**Density, formation energy and volume per atom across crystals that contain iridium**

The table lists the density, formation energy and volume per atom of 6 crystals that contain iridium, calculated with LDA in VASP 6.6.1. Mean atomic mass is included as a quantity fixed by the formula, independent of the calculations.

| crystal | structure | density (g/cm³) | formation energy (eV/atom) | mean atomic mass (u) | volume per atom (Å³) |
|---|---|---|---|---|---|
| Ir3MoO8 | C2/m | 10.5 | −1.465 | 66.72 | 10.563 |
| PdIr2Si3 | P4mm | 11.7 | −0.550 | 95.85 | 13.630 |
| Nb3Ir | Pm-3n | 11.7 | −0.400 | 117.73 | 16.640 |
| Co2IrSn3 | Cmmm | 10.7 | −0.225 | 111.04 | 17.170 |
| IrSe2 | rutile | 9.6 | −0.079 | 116.72 | 20.197 |
| Co2PtIr2Ru | Pm | 17.3 | 0.064 | 133.08 | 12.808 |

The highest formation energy in the table belongs to Co2PtIr2Ru (0.064 eV/atom). The lowest belongs to Ir3MoO8 (−1.465 eV/atom). A higher mean atomic mass is, for the most part, accompanied by a higher formation energy. The tendency does not hold for Nb3Ir and Co2IrSn3. Although Nb3Ir has a higher mean atomic mass (117.73 u, against 111.04 u for Co2IrSn3), its formation energy of −0.400 eV/atom is lower than the −0.225 eV/atom of Co2IrSn3.